For 17 crystals that contain tungsten, we report the formation energy, volume per atom and density as obtained from calculations with PBE+D3(BJ), run in GPAW 26.7.0. The mean atomic mass in the table is not a result of the calculations but follows directly from the chemical formula.

\begin{tabular}{lrrrr}
\hline
crystal & formation energy (eV/atom) & volume per atom (Å³) & mean atomic mass (u) & density (g/cm³) \\
\hline
WS3 (ReO3 type) & -0.0916 & 25.15 & 70.0 & 4.6 \\
WMo3Te7Se (Pm) & -0.2432 & 23.65 & 120.3 & 8.4 \\
ZrWTeS3 (P-6m2) & -0.9291 & 20.38 & 83.1 & 6.8 \\
NbWSe4 (C2/m) & -0.7038 & 20.36 & 98.8 & 8.1 \\
NbWSe3S (Cm) & -0.7942 & 19.60 & 91.0 & 7.7 \\
W4Se7S (P3m1) & -0.6025 & 19.50 & 110.0 & 9.4 \\
W2Se3S (Cm) & -0.6601 & 19.22 & 106.1 & 9.2 \\
TiWSe2S2 (P3m1) & -0.9365 & 19.07 & 75.6 & 6.6 \\
TiWSe2S2 (P-6m2) & -0.9257 & 19.04 & 75.6 & 6.6 \\
WSeS (P6\_3mc) & -0.7587 & 18.52 & 98.3 & 8.8 \\
PtWS4 (P2/m) & -0.4088 & 18.24 & 84.5 & 7.7 \\
ReW3Se4S4 (R3m) & -0.6302 & 18.16 & 98.5 & 9.0 \\
Nb2ReWS8 (P3m1) & -0.9323 & 17.90 & 67.7 & 6.3 \\
NbW2MoS8 (P-6m2) & -1.0226 & 17.62 & 67.8 & 6.4 \\
Re2W2SeS7 (P3m1) & -0.6487 & 17.38 & 87.0 & 8.3 \\
WMo3S8 (Cm) & -1.0064 & 17.21 & 60.7 & 5.9 \\
ReW2MoS8 (P3m1) & -0.8330 & 17.20 & 75.5 & 7.3 \\
\hline
\end{tabular}

The density is highest for W4Se7S, with 9.4 g/cm³, and lowest for WS3, with 4.6 g/cm³. Across the table, crystals with a higher density tend to have a higher mean atomic mass as well, although the trend is not strict. One departure from this trend is W2Se3S: its density of 9.2 g/cm³ is higher than that of WMo3Te7Se (8.4 g/cm³), yet its mean atomic mass, 106.1 u, is lower than the 120.3 u of WMo3Te7Se. Density is the mean atomic mass divided by the volume per atom, so WMo3Te7Se can be less dense than W2Se3S while having heavier atoms, provided those atoms take up enough room. This is the case here, with a volume per atom of 23.65 Å³ for WMo3Te7Se against 19.22 Å³ for W2Se3S. The density hardly separates WMo3Te7Se (8.4 g/cm³) from Re2W2SeS7 (8.3 g/cm³), while the mean atomic mass does: 120.3 u against 87.0 u.